### Table of outward shift of the neighbours and maximum shift of a host atom: point defects in crystals that contain lithium

This table holds the outward shift of the neighbours and maximum shift of a host atom of 14 point defects in crystals that contain lithium, calculated with PBE in VASP 6.6.1.

\begin{tabular}{lrrrr}
\hline
crystal & crystal structure & defect & mean outward shift of neighbours (Å) & max. shift of a host atom (Å) \\
\hline
LiAgCl2 & P3m1 & Cl-on-Li antisite, cell of 36 atoms & 0.28 & 1.1 \\
LiTi2SbS6 & R3 & Li-on-Ti antisite (site 2 of 2), cell of 30 atoms & 0.15 & 0.4 \\
LiFeP & P4/nmm & Li-on-Fe antisite, cell of 24 atoms & 0.11 & 0.1 \\
LiMgAs & half-Heusler & Mg vacancy, cell of 47 atoms & 0.10 & 0.2 \\
LiBC & P6\_3/mmc & B-on-C antisite, cell of 54 atoms & 0.07 & 0.1 \\
KLiTa2O6 & Pmm2 & O vacancy (next to 2 Ta), cell of 29 atoms & 0.05 & 0.1 \\
Li6MoGeO8 & P2 & Li vacancy (site 5 of 6), cell of 31 atoms & 0.04 & 0.3 \\
Li4Mg2SnPb & R-3m & Li-on-Sn antisite, cell of 32 atoms & 0.04 & 0.0 \\
Li4Cd2SnPb & R-3m & Sn vacancy, cell of 31 atoms & -0.06 & 0.1 \\
Li4PbSe2I2 & P4/mmm & Pb-on-I antisite (4-fold site), cell of 36 atoms & -0.07 & 0.1 \\
Li3YBi2 & P-3m1 & Y vacancy, cell of 35 atoms & -0.09 & 0.3 \\
NaLiTa2O6 & R3 & Ta-on-Li antisite, cell of 40 atoms & -0.10 & 0.3 \\
LiCdAg2 & Heusler & Li-on-Cd antisite, cell of 32 atoms & -0.12 & 0.1 \\
LiAg3O2 & Ibam & Li-on-Ag antisite (8-fold site), cell of 24 atoms & -0.23 & 0.2 \\
\hline
\end{tabular}

The outward shift of the neighbours ranges from -0.23 Å for the Li-on-Ag antisite in LiAg3O2 to 0.28 Å for the Cl-on-Li antisite in LiAgCl2. In this set, knowing the outward shift of the neighbours of a crystal tells me little about its maximum shift of a host atom.